For this exercise, the transverse speed of sound and entropy at 298 K of 9 crystals of space group I-42m were calculated with PBEsol, using VASP 6.6.1, and collected in the table below.

| crystal | transverse speed of sound (km/s) | entropy at 298 K (J/(K·mol of atoms)) |
|---|---|---|
| In4BiP3 | 2.15 | 37.26 |
| Cu2HgSiTe4 | 1.85 | 41.69 |
| Cu2ZnSnS4 | 2.55 | 31.61 |
| Cu2HgSiSe4 | 1.98 | 38.25 |
| ZnAg2SnS4 | 1.96 | 36.48 |
| AlIn3Sb4 | 2.04 | 41.82 |
| Hf4Si3GeS4 | 3.44 | 26.00 |
| Rb2HgSnTe4 | 1.18 | 52.02 |
| Cu2HgSiS4 | 2.38 | 31.59 |

As a rule, though not without exceptions, the crystals with the higher entropy at 298 K were those with the lower transverse speed of sound. One exception was AlIn3Sb4. Its entropy at 298 K of 41.82 J/(K·mol of atoms) was higher than the 36.48 J/(K·mol of atoms) of ZnAg2SnS4, but its transverse speed of sound of 2.04 km/s was higher than the 1.96 km/s of ZnAg2SnS4. In this set, the entropy at 298 K ranged from 26.00 J/(K·mol of atoms) for Hf4Si3GeS4 to 52.02 J/(K·mol of atoms) for Rb2HgSnTe4.